Table of volume per atom and basal-plane thermal expansion coefficient at 300 K for crystals of two elements

For this report I calculated the volume per atom and basal-plane thermal expansion coefficient at 300 K of 9 crystals of two elements with PET-OMAD-S, using UPET, and the results are collected in the table. The mean atomic mass follows from the formula of each crystal and was not obtained from the calculations.

```
crystal           volume per atom (Å³)  mean atomic mass (u)  basal-plane thermal expansion coefficient at 300 K (×10⁻⁶/K)
LiO (P6_3/mmc)                    7.98                    11                                                          28.4
BeO (wurtzite)                    6.88                    13                                                           5.9
YC2 (I4/mmm)                     13.46                    38                                                          12.2
SiGe (R-3m)                      21.23                    50                                                           2.9
Ti3Ga (P6_3/mmc)                 15.72                    53                                                           2.6
MoP (WC type)                    14.07                    63                                                           8.6
AlAg (I4_1/amd)                  16.12                    67                                                          29.9
NbMo3 (P4/mmm)                   15.81                    95                                                           5.5
GaSb (R-3m)                      28.77                    96                                                          15.1
```

At the top of the range for basal-plane thermal expansion coefficient at 300 K is AlAg with 29.9 ×10⁻⁶/K, and at the bottom is Ti3Ga with 2.6 ×10⁻⁶/K. The mean atomic mass and the basal-plane thermal expansion coefficient at 300 K do not seem to be related in any clear way here.